### Results for films with (001) faces that contain carbon: surface energy and mean nearest-neighbour distance

Calculations with SevenNet-0 in SevenNet 0.13.0 yield the surface energy and mean nearest-neighbour distance of the 11 films with (001) faces that contain carbon in the table.

| crystal | crystal structure | film | surface energy (J/m²) | mean nearest-neighbour distance (Å) |
|---|---|---|---|---|
| W2C(001) | Pbcn | 10.4 Å | 3.932 | 2.09 |
| Ta2VC3(001) | Immm | 9.2 Å | 2.957 | 2.11 |
| Ta4C5(001) | I4/m | 8.8 Å | 1.879 | 2.16 |
| Ti2C(001) | Fd-3m | 4.3 Å | 1.774 | 2.06 |
| ZrC(001) | rock salt | 7.0 Å | 1.756 | 2.31 |
| HfC(001) | rock salt | 9.3 Å | 1.720 | 2.26 |
| Ta2NbC3(001) | I4/mmm | 20.0 Å | 1.715 | 2.21 |
| NbC(001) | rock salt | 6.7 Å | 1.609 | 2.19 |
| Hf2TaC3(001) | I4/mmm | 13.6 Å | 1.593 | 2.23 |
| VC(001) | rock salt | 16.5 Å | 1.459 | 2.03 |
| SrCO3(001) | Pnma | 12.7 Å | 0.579 | 1.55 |

Of the crystals listed, ZrC(001) has the largest mean nearest-neighbour distance, at 2.31 Å, and SrCO3(001) the smallest mean nearest-neighbour distance, at 1.55 Å. The values of mean nearest-neighbour distance and surface energy in the table appear unrelated. Although the mean nearest-neighbour distance of W2C(001) (2.09 Å) is close to that of Ti2C(001) (2.06 Å), their surface energy differs clearly: 3.932 J/m² against 1.774 J/m².